The table lists the calculated surface energy, work function and mean nearest-neighbour distance of 9 films that contain phosphorus, obtained with PBEsol in VASP 6.6.1.

\begin{tabular}{lrrrrr}
\hline
crystal & crystal structure & film & surface energy (J/m²) & work function (eV) & mean nearest-neighbour distance (Å) \\
\hline
ZnSiP2(11-20) & P3m1 & 5.6 Å & 0.7 & 5.503 & 2.23 \\
HfCu2P2(0001) & P-3m1 & 18.2 Å & 0.8 & 4.538 & 2.32 \\
Ca3Ag3AsP2(10-10) & P-62m & 18.1 Å & 1.1 & 2.392 & 2.70 \\
TaP4(001) & C2/c & 11.1 Å & 1.2 & 4.903 & 2.25 \\
Lu2BiP(11-20) & R-3m & 6.0 Å & 1.3 & 4.069 & 2.79 \\
TaAsP(100) & C2/m & 15.9 Å & 1.8 & 4.814 & 2.54 \\
ZrCuSiP(100) & P4/nmm & 7.1 Å & 2.0 & 4.734 & 2.41 \\
ZrMoP2(010) & Imm2 & 6.8 Å & 2.1 & 4.556 & 2.49 \\
TaP(11-20) & WC type & 11.5 Å & 2.9 & 4.218 & 2.49 \\
\hline
\end{tabular}

As a tendency, a smaller work function is found together with a larger mean nearest-neighbour distance. Compared with HfCu2P2(0001), TaAsP(100) has the larger mean nearest-neighbour distance (2.54 Å against 2.32 Å), yet its work function is larger, at 4.814 eV against 4.538 eV. Among these crystals, ZnSiP2(11-20) has the largest work function, at 5.503 eV, and Ca3Ag3AsP2(10-10) the smallest work function, at 2.392 eV.